Table of tellurium-doped crystals that contain sulfur with computed change in volume per atom and distance to the site's neighbours

For 8 tellurium-doped crystals that contain sulfur, we calculated change in volume per atom and distance to the site's neighbours with Stillinger-Weber as implemented in LAMMPS 22 Jul 2025, and the results are collected below.

| crystal | crystal structure | defect | change in volume (%) | mean distance to neighbours (Å) |
|---|---|---|---|---|
| ZnCdSeS | R3m | Te-doped, cell of 28 atoms | 1.62 | 2.6501 |
| HgS | zinc blende | Te-doped, cell of 32 atoms | 1.81 | 2.7377 |
| Zn5HgSeS5 | P3m1 | Te-doped, cell of 48 atoms | 1.74 | 2.5736 |
| Zn2SeS | P-4m2 | Te-doped, cell of 32 atoms | 2.32 | 2.5932 |
| ZnS | R3m | Te-doped, cell of 30 atoms | 3.31 | 2.5748 |
| CdHgS2 | P6_3mc | Te-doped, cell of 32 atoms | 1.96 | 2.7023 |
| Zn2HgSeS2 | P3m1 | Te-doped, cell of 36 atoms | 1.23 | 2.7066 |
| Cd3SeS2 | Imm2 | Te-doped, cell of 30 atoms | 2.18 | 2.7253 |

For these crystals, the change in volume per atom does not follow the distance to the site's neighbours in any consistent way. At one end of the distance to the site's neighbours range we find Te-doped HgS with 2.7377 Å, and at the other end Te-doped Zn5HgSeS5 with 2.5736 Å.